## Crystals with the cubic perovskite structure that contain oxygen: band gap, lattice parameter a and bulk modulus

This table holds calculated values of the band gap, lattice parameter a and bulk modulus for 8 crystals with the cubic perovskite structure that contain oxygen. The calculations were done in SIESTA at the optB88-vdW level.

```
crystal  band gap (eV)  a (Å)  bulk modulus (GPa)
YAlO3              2.9  3.718                 206
CaTaO3             0.0  4.010                 195
TaPbO3             0.0  4.077                 194
KTaO3              2.0  4.015                 193
SrTaO3             0.0  4.051                 190
BaTaO3             0.0  4.115                 183
LaGaO3             3.3  3.921                 180
GaBiO3             1.2  3.914                 172
```

The lattice parameter a ranges from 3.718 Å for YAlO3 up to 4.115 Å for BaTaO3. There is a general tendency for the lattice parameter a to be smaller in crystals whose band gap is larger. An exception appears with KTaO3 and CaTaO3. The lattice parameter a of KTaO3 is larger (4.015 Å, against 4.010 Å for CaTaO3), even though KTaO3 has the larger band gap (2.0 eV, against 0.0 eV).